For 8 crystals of space group R3c, the table lists the formation energy, maximum atomic spin moment, volume per atom and band gap as computed with PBE. I ran all calculations in Quantum ESPRESSO.

```
crystal  formation energy (eV/atom)  max. spin moment of an atom (μB)  volume per atom (Å³)  band gap (eV)
CrAlO3                        -2.44                               2.4                 9.364           1.77
CrGaO3                        -1.86                               2.4                10.020           1.47
TiCrO3                        -2.43                               2.0                10.098           0.00
VIrO3                         -1.29                               1.4                10.675           0.24
ScCrO3                        -2.72                               2.4                10.754           1.40
CrInO3                        -1.71                               2.4                11.258           0.85
TiInO3                        -2.13                               0.4                11.810           0.00
TiCrS3                        -1.03                               2.2                17.078           0.00
```

A larger volume per atom mostly goes along with a smaller band gap in this set. Compare CrInO3 and TiCrO3. The volume per atom of CrInO3 is larger (11.258 Å³ against 10.098 Å³), but its band gap is larger (0.85 eV against 0.00 eV), contrary to the tendency. The mean volume per atom is 12.995 Å³ for the 3 crystals that contain titanium and 10.414 Å³ for those that do not. I find a similar volume per atom for CrGaO3 and TiCrO3, 10.020 Å³ against 10.098 Å³, while the band gap separates them clearly, 1.47 eV against 0.00 eV. Band gaps calculated with PBE are usually smaller than measured ones.